I've put the lattice parameter a and density of 7 crystals of space group P-6m2 that contain sulfur into the table below. The figures come from CHGNet 0.3.0+D3(BJ) calculations run in the chgnet package. The mean atomic masses come straight from the chemical formulae rather than from the calculations.

```
crystal   a (Å)  mean atomic mass (u)  density (g/cm³)
W3MoS8    3.160                 75.33             7.07
WSeS      3.223                 98.29             8.66
MoSeS     3.226                 68.99             6.19
WMoSe2S2  3.233                 83.64             7.43
Al2SeS    3.578                 41.25             3.16
GaS       3.609                 50.89             4.09
InS       3.876                 73.44             4.67
```

The density is highest for WSeS, at 8.66 g/cm³, and lowest for Al2SeS, at 3.16 g/cm³. Broadly, the higher the density, the higher the mean atomic mass, though the rule is not strict. MoSeS goes against this: its density is higher than that of InS (6.19 g/cm³ against 4.67 g/cm³), yet its mean atomic mass is lower (68.99 u against 73.44 u). You might expect InS to be denser than MoSeS, given its heavier atoms. It isn't, because they are spread out more (26.128 Å³ per atom against 18.500 Å³).